The table below lists the Debye temperature, formation energy and longitudinal speed of sound of 10 crystals of three elements, all calculated with PET-OMat-S in UPET.

```
crystal,elastic Debye temperature (K),formation energy (eV/atom),longitudinal speed of sound (km/s)
TaNbN2 (Cmc2_1),653.6,-1.1750,7.43
Al2AuPt (P2_1/c),235.8,-0.6799,3.88
Al3Ga2As5 (R3m),354.9,-0.4202,5.29
Ga8P3N5 (P3m1),477.9,-0.2621,6.21
Nb2MnGe (Ama2),397.6,-0.1942,5.70
Al4NiAg3 (R3),181.1,-0.1467,4.25
AlNiCu3 (R3m),380.7,-0.0127,5.28
Si7Ge4Sn3 (Cm),361.7,0.0884,5.34
Ga2PbH2 (P-3m1),156.8,0.2091,2.73
Si8SnC3 (Cm),454.5,0.2169,6.24
```

The Debye temperature and the formation energy show no clear relation to each other here.